**Volume per atom and band gap of selected crystals of space group Immm that contain oxygen**

For 10 crystals of space group Immm that contain oxygen, the volume per atom and band gap given below were computed with VASP at the r2SCAN level.

| crystal | volume per atom (Å³) | band gap (eV) |
|---|---|---|
| Y2TaP3O | 19.81 | 0.00 |
| Sr2CuSO2 | 17.99 | 0.00 |
| BaMg2O3 | 13.17 | 3.75 |
| Lu2TaNbO8 | 12.85 | 2.79 |
| AlO | 12.50 | 2.22 |
| Ca2MgO3 | 12.41 | 4.73 |
| GeSn3O8 | 11.44 | 1.72 |
| Hf2SnO6 | 10.74 | 2.62 |
| Ge3PbO8 | 10.50 | 1.11 |
| ZrGe3O8 | 10.29 | 2.30 |

Within this table, no clear relation between the band gap and the volume per atom is apparent.